### Films with (110) faces that contain nickel compared by mean nearest-neighbour distance and surface energy

Here we give calculated mean nearest-neighbour distance and surface energy for 10 films with (110) faces that contain nickel. All values come from SevenNet-0 runs in SevenNet 0.13.0.

| crystal | crystal structure | film | mean nearest-neighbour distance (Å) | surface energy (J/m²) |
|---|---|---|---|---|
| NiW(110) | P4/mmm | 9.4 Å | 2.5689 | 2.9 |
| NiIr(110) | P4/mmm | 7.5 Å | 2.5607 | 2.4 |
| FeCoNi2B2(110) | Fmm2 | 3.6 Å | 1.9769 | 2.3 |
| CoNiPtRu(110) | P4mm | 7.4 Å | 2.4913 | 2.1 |
| Al5CoNi4(110) | P4/mmm | 4.0 Å | 2.4077 | 1.6 |
| MnNi(110) | CsCl type | 16.3 Å | 2.4939 | 1.4 |
| Al5Ni2Cu3(110) | P4/mmm | 4.2 Å | 2.4793 | 1.2 |
| CoNiSi2(110) | Pmm2 | 4.3 Å | 2.3247 | 1.1 |
| Ni2AuSn(110) | Heusler | 4.4 Å | 2.5736 | 1.0 |
| NiIrSi2(110) | Pmc2_1 | 8.7 Å | 2.3262 | 1.0 |

In this set, the mean nearest-neighbour distance is largest for Ni2AuSn(110) (2.5736 Å) and smallest for FeCoNi2B2(110) (1.9769 Å). In this table, mean nearest-neighbour distance and surface energy show no clear relation. The mean nearest-neighbour distance of CoNiPtRu(110) is 2.4913 Å and that of Al5Ni2Cu3(110) is 2.4793 Å, nearly equal, but the surface energies differ clearly, 2.1 J/m² versus 1.2 J/m².